For 10 crystals that contain strontium, the minimum direct gap, volume per atom, effective electron mass and formation energy were calculated at the PBEsol level using VASP. The results are collected in the following table.

\begin{tabular}{lrrrr}
\hline
crystal & minimum direct gap (eV) & volume per atom (Å³) & electron mass (mₑ) & formation energy (eV/atom) \\
\hline
Cs2Sr2Br3Cl3 (P-4m2) & 4.66 & 38.37 & 0.382 & -2.22 \\
SrMg2Bi2 (P-3m1) & 0.51 & 31.35 & 0.037 & -0.62 \\
SrZn2AsP (P3m1) & 0.54 & 20.90 & 0.160 & -0.67 \\
Sr3SeO2 (P-3m1) & 1.83 & 20.63 & 0.444 & -2.44 \\
Sr3CaO4 (Pm-3m) & 3.17 & 16.17 & 0.516 & -2.86 \\
Sr2SnO4 (I4/mmm) & 3.19 & 14.81 & 0.351 & -2.50 \\
Sr2TaBiO6 (C2/m) & 2.46 & 14.66 & 0.478 & -2.64 \\
SrCdF4 (P4/mmm) & 4.13 & 14.50 & 0.488 & -3.05 \\
Sr2LiAuO4 (P4/mmm) & 1.30 & 13.72 & 1.058 & -1.99 \\
Sr2ZrHfO6 (C2/m) & 3.84 & 13.60 & 0.603 & -3.46 \\
\hline
\end{tabular}

The volume per atom ranges from 13.60 Å³ for Sr2ZrHfO6 to 38.37 Å³ for Cs2Sr2Br3Cl3. A larger effective electron mass mostly goes with a smaller volume per atom in this table. Compare Cs2Sr2Br3Cl3 and SrZn2AsP: the effective electron mass is 0.382 mₑ for Cs2Sr2Br3Cl3 and 0.160 mₑ for SrZn2AsP, so Cs2Sr2Br3Cl3 has the larger effective electron mass. Its volume per atom, however, is larger: 38.37 Å³ against 20.90 Å³. A further exception is Sr3SeO2. Its effective electron mass is larger than that of Sr2SnO4 (0.444 mₑ against 0.351 mₑ), yet its volume per atom is larger (20.63 Å³ against 14.81 Å³). The mean volume per atom is 15.60 Å³ over the 6 crystals that contain oxygen and 26.28 Å³ over the rest.